### Density of states near the Fermi level and maximum shift of a host atom for a set of point defects in crystals that contain carbon

We calculated density of states near the Fermi level and maximum shift of a host atom for 15 point defects in crystals that contain carbon. The method was r2SCAN, and the program was the unnamed code.

| crystal | crystal structure | defect | DOS within 0.4 eV of the Fermi level (states/eV per atom) | max. shift of a host atom (Å) |
|---|---|---|---|---|
| Ti2HgC2 | P4mm | C-on-Hg antisite, cell of 40 atoms | 0.32 | 0.397 |
| Zr2CN | P4/mmm | Zr vacancy (next to 2 C and 4 N), cell of 31 atoms | 0.19 | 0.129 |
| TaSi4C5 | P3m1 | Si interstitial, cell of 41 atoms | 0.16 | 0.305 |
| YbC6 | P6_3/mmc | N interstitial, cell of 57 atoms | 0.34 | 0.387 |
| Ti4Al2WC3 | R3m | Ti vacancy (site 4 of 4), cell of 39 atoms | 0.37 | 0.060 |
| Ta2WMoC4 | Amm2 | Ta vacancy (site 1 of 2), cell of 23 atoms | 0.39 | 0.172 |
| Zr3HfCN3 | Pmmm | Hf-on-Zr antisite (site 1 of 2), cell of 32 atoms | 0.28 | 0.027 |
| Si4GeC | P3m1 | O interstitial, cell of 25 atoms | 0.07 | 0.431 |
| TiNbC | P3m1 | N interstitial, cell of 28 atoms | 0.57 | 0.195 |
| TaNbCN | Pmm2 | O interstitial, cell of 33 atoms | 0.43 | 0.201 |
| Ti2CN | Pmmn | H interstitial, cell of 33 atoms | 0.29 | 0.120 |
| Si5GeC4 | Imm2 | H interstitial, cell of 31 atoms | 0.05 | 0.160 |
| Zr3HfC4 | Pm-3m | Zr-on-Hf antisite, cell of 32 atoms | 0.13 | 0.014 |
| Y8C3N | R-3m | Y vacancy (next to 2 C and 1 N), cell of 23 atoms | 0.67 | 0.234 |
| Si5C | I-4m2 | C vacancy, cell of 53 atoms | 0.11 | 0.259 |

The Y vacancy in Y8C3N has the highest density of states near the Fermi level in the table, at 0.67 states/eV per atom. The H interstitial in Si5GeC4 has the lowest, at 0.05 states/eV per atom. No clear pattern links the maximum shift of a host atom to the density of states near the Fermi level in this set. The mean density of states near the Fermi level is 0.10 states/eV per atom among the 4 crystals that contain silicon. It is 0.36 states/eV per atom among the others.